Crystals that contain nickel: maximum zone-centre phonon frequency without LO shift and minimum optical phonon frequency

For 10 crystals that contain nickel, the table gives maximum zone-centre phonon frequency without LO shift and minimum optical phonon frequency as calculated with PET-OMat-S in UPET 0.3.1.

| crystal | max. phonon at Γ, no LO shift (cm⁻¹) | min. optical phonon at Γ (cm⁻¹) |
|---|---|---|
| MgInNi2 (Heusler) | 275 | 127 |
| MnFeNi4Pt2 (P-4m2) | 248 | 95 |
| Co3Ni2W2 (I4mm) | 259 | 63 |
| Co3NiSn2 (Amm2) | 236 | 56 |
| Ni3Cu3Si2 (R-3m) | 291 | 51 |
| NiPb2 (Pnnm) | 207 | 36 |
| Co2NiIrAs2 (P-62m) | 295 | −30 |
| TiAl8Ni3 (C222) | 444 | −44 |
| NiMo5 (P-6m2) | 242 | −52 |
| MnNi4Ge3 (Im-3m) | 247 | −60 |

MgInNi2 has the highest minimum optical phonon frequency, 127 cm⁻¹, and MnNi4Ge3 the lowest, −60 cm⁻¹. Across this table, minimum optical phonon frequency and maximum zone-centre phonon frequency without LO shift are not clearly related. Ni3Cu3Si2 and Co2NiIrAs2 have nearly the same maximum zone-centre phonon frequency without LO shift, 291 cm⁻¹ and 295 cm⁻¹, but clearly different minimum optical phonon frequencies, 51 cm⁻¹ and −30 cm⁻¹. Negative entries in the table denote imaginary frequencies. Where one appears, the structure is not stable in this form.